The minimum direct gap and mean nearest-neighbour distance of films with (110) faces, as calculated

Here are 11 films with (110) faces with their minimum direct gap and mean nearest-neighbour distance, calculated with PBE using Quantum ESPRESSO 7.5.

\begin{tabular}{lrrrr}
\hline
crystal & crystal structure & film & minimum direct gap (eV) & mean nearest-neighbour distance (Å) \\
\hline
ZnO(110) & zinc blende & 9.8 Å & 1.170 & 1.9494 \\
Na2Se(110) & antifluorite & 9.7 Å & 2.073 & 2.8979 \\
Na2HgO2(110) & I4/mmm & 9.8 Å & 1.949 & 2.1310 \\
MgTe(110) & zinc blende & 9.2 Å & 2.550 & 2.7630 \\
Al3SbAs2(110) & – & 12 Å, Sb at the surface & 1.045 & 2.4887 \\
InSb(110) & zinc blende & 7.0 Å & 0.782 & 2.8693 \\
BaCl2(110) & fluorite & 7.7 Å & 4.525 & 3.1245 \\
KCl(110) & rock salt & 11.3 Å & 4.294 & 3.1116 \\
BN(110) & zinc blende & 9.0 Å & 2.712 & 1.5261 \\
BP(110) & zinc blende & 16.1 Å & 1.462 & 1.9468 \\
SrTe(110) & rock salt & 11.9 Å & 1.428 & 3.2860 \\
\hline
\end{tabular}

The largest minimum direct gap belongs to BaCl2(110) (4.525 eV), while InSb(110) has the smallest (0.782 eV). As far as this table goes, knowing the mean nearest-neighbour distance tells you little about the minimum direct gap.